## Calculated defect formation energy, outward shift of the neighbours and maximum shift of a host atom of germanium vacancies

Listed here are 9 germanium vacancies together with their defect formation energy, outward shift of the neighbours and maximum shift of a host atom, each calculated with MACE-MPA-0 in MACE.

\begin{tabular}{lrrrrr}
\hline
crystal & crystal structure & defect & defect formation energy (eV) & mean outward shift of neighbours (Å) & max. shift of a host atom (Å) \\
\hline
SiGe2Sn & P3m1 & Ge vacancy (next to 1 Si and 3 Sn), cell of 31 atoms & 0.83 & -0.4 & 0.44 \\
SiGe5 & P6\_3mc & Ge vacancy (site 5 of 5), cell of 47 atoms & 2.23 & -0.3 & 0.29 \\
Ge9Sn & Cm & Ge vacancy (site 6 of 9), cell of 29 atoms & 1.72 & -0.3 & 0.39 \\
Si4Ge3C & P-43m & Ge vacancy, cell of 31 atoms & 1.29 & -0.5 & 0.61 \\
SiGe3 & P2\_1/m & Ge vacancy (site 1 of 3), +2\% biaxial strain in the (001) plane, cell of 31 atoms & 2.26 & -0.3 & 0.53 \\
Ge5Sn & P2/m & Ge vacancy (site 1 of 5), cell of 23 atoms & 1.19 & -0.5 & 1.87 \\
SiGe4 & R-3m & Ge vacancy (site 2 of 4), cell of 29 atoms & 1.89 & -0.3 & 0.44 \\
Si2GeN4 & Cc & Ge vacancy, cell of 27 atoms & 8.39 & 0.1 & 0.25 \\
Si3Ge5 & P-42m & Ge vacancy (next to 1 Ge and 3 Si), −1\% biaxial strain in the (001) plane, cell of 31 atoms & 2.42 & -0.3 & 0.54 \\
\hline
\end{tabular}

In most cases, a crystal with a higher defect formation energy also has a larger outward shift of the neighbours. The tendency does not hold for the Ge vacancy in Si4Ge3C and the Ge vacancy in SiGe2Sn. Although the defect formation energy of the Ge vacancy in Si4Ge3C is higher (1.29 eV, compared with 0.83 eV), its outward shift of the neighbours of -0.5 Å is smaller than the -0.4 Å of the Ge vacancy in SiGe2Sn. The Ge vacancy in Si2GeN4 shows the highest defect formation energy, 8.39 eV, whereas the Ge vacancy in SiGe2Sn shows the lowest, 0.83 eV. The defects are neutral, and their energies refer to atoms exchanged with the pure elements.